The following table holds effective electron mass and band gap of 6 crystals of four elements, as computed with optB88-vdW in VASP. Before these calculations, another method, rVV10, relaxes the crystal structures. The column of mean atomic mass comes from the chemical formula alone.

```
crystal      structure  mean atomic mass (u)  electron mass (mₑ)  band gap (eV)
YPbSbI2          P-6m2                134.33                0.29           0.47
YPbPI2           P-6m2                116.18                1.07           0.56
Ge3SnSe2S2          Pm                 69.83                0.34           1.02
GeSnTeSe           R3m                 99.48                0.25           0.54
Ge2Sn2Te3S3       P2_1                 86.17                0.44           0.34
Ge2SnPbSe4          Pm                 98.38                0.28           0.65
```

YPbPI2 has the largest effective electron mass in the table, at 1.07 mₑ, and GeSnTeSe the smallest, at 0.25 mₑ. The effective electron mass does not follow the band gap in any clear way here. Averaged over the 3 crystals that contain selenium, the effective electron mass is 0.29 mₑ, against 0.60 mₑ for the rest.